# Overview of minimum direct gaps in crystals that contain oxygen

For this table we calculated the minimum direct gaps of 7 crystals that contain oxygen, using PBE0@PBE as implemented in GPAW 26.7.0. Before these calculations, the crystal structures had been relaxed with PBEsol. The mean atomic mass column needs no calculation of its own, since the formula fixes it.

```
crystal     structure  minimum direct gap (eV)  mean atomic mass (u)
SiO2         P4_12_12                      8.2                 20.03
NaLiO          P4/nmm                      5.7                 15.31
KAsO2            Pbcm                      5.9                 36.50
BaSrZrHfO6       Pmmm                      6.0                 59.07
NaHO             Cmcm                      5.6                 13.33
LiTaO3            R3c                      6.4                 47.18
WSnO5          Pmn2_1                      3.6                 54.65
```

The minimum direct gap does not follow the mean atomic mass in any obvious pattern within this set. Of all entries, WSnO5 has the smallest minimum direct gap and SiO2 the largest, at 3.6 eV and 8.2 eV respectively.